The table lists mean nearest-neighbour distance, formation energy and density for 8 crystals of space group Pnma that contain germanium. All values were calculated with r2SCAN in the unnamed plane-wave code.

```json
[
  {"crystal": "IrGe", "mean nearest-neighbour distance (Å)": 2.480, "formation energy (eV/atom)": -0.3309, "density (g/cm³)": 14.1},
  {"crystal": "PtGe", "mean nearest-neighbour distance (Å)": 2.484, "formation energy (eV/atom)": -0.4711, "density (g/cm³)": 13.5},
  {"crystal": "RhGe", "mean nearest-neighbour distance (Å)": 2.473, "formation energy (eV/atom)": -0.5581, "density (g/cm³)": 9.6},
  {"crystal": "PdGe", "mean nearest-neighbour distance (Å)": 2.495, "formation energy (eV/atom)": -0.4238, "density (g/cm³)": 9.2},
  {"crystal": "CoGe", "mean nearest-neighbour distance (Å)": 2.325, "formation energy (eV/atom)": -0.0591, "density (g/cm³)": 8.5},
  {"crystal": "NiGe", "mean nearest-neighbour distance (Å)": 2.324, "formation energy (eV/atom)": -0.2641, "density (g/cm³)": 8.2},
  {"crystal": "TiNiGe", "mean nearest-neighbour distance (Å)": 2.436, "formation energy (eV/atom)": -0.7070, "density (g/cm³)": 7.2},
  {"crystal": "Cr2GeO4F2", "mean nearest-neighbour distance (Å)": 1.831, "formation energy (eV/atom)": -2.4569, "density (g/cm³)": 4.7}
]
```

As a rule, a higher density comes with a larger mean nearest-neighbour distance. The rule is not strict. The tendency does not hold for IrGe and PdGe. The density is 14.1 g/cm³ for IrGe and 9.2 g/cm³ for PdGe. The mean nearest-neighbour distance is 2.480 Å for IrGe and 2.495 Å for PdGe, so smaller for IrGe. Going down a group gives this series: NiGe 2.324 Å, PdGe 2.495 Å, PtGe 2.484 Å. The mean nearest-neighbour distance shows no steady trend. The mean nearest-neighbour distance ranges from 1.831 Å for Cr2GeO4F2 to 2.495 Å for PdGe.